## Data for point defects in crystals that contain fluorine: outward shift of the neighbours and defect formation energy

Listed here are the outward shift of the neighbours and defect formation energy of 11 point defects in crystals that contain fluorine, each value calculated with PET-OMat-S+D3(BJ) in UPET.

| crystal | crystal structure | defect | mean outward shift of neighbours (Å) | defect formation energy (eV) |
|---|---|---|---|---|
| BaZnAsF | P4/nmm | As vacancy, cell of 31 atoms | -0.19 | 2.4 |
| MgF2 | P4_2/mnm | F vacancy, +1.5% biaxial strain in the (001) plane, cell of 23 atoms | -0.02 | 1.7 |
| Cs2NaYF6 | Fm-3m | Cs vacancy, cell of 29 atoms | 0.05 | 6.1 |
| CsCdF3 | cubic perovskite | Cs vacancy, cell of 39 atoms | 0.10 | 5.7 |
| RbBe2BO3F2 | R32 | B vacancy, cell of 35 atoms | 0.10 | 11.3 |
| CaF2 | fluorite | Ca vacancy, cell of 23 atoms | 0.14 | 13.9 |
| CaHfO2F2 | R3m | Hf vacancy, cell of 23 atoms | 0.15 | 15.6 |
| KLuF4 | R-3m | K-on-Lu antisite, cell of 24 atoms | 0.29 | 12.3 |
| BiSbN2F2 | C2/c | Sb vacancy, cell of 23 atoms | 0.36 | 7.9 |
| PbF4 | I4/mmm | F vacancy (1-fold site), cell of 24 atoms | 0.46 | -0.7 |
| CaZnF4 | I4_1/a | Zn vacancy, cell of 23 atoms | 0.46 | 8.5 |

Sorting the crystals by defect formation energy does not bring their outward shift of the neighbours into any recognisable order.

All defects are treated as neutral. Their energies refer to exchange of atoms with the pure elements.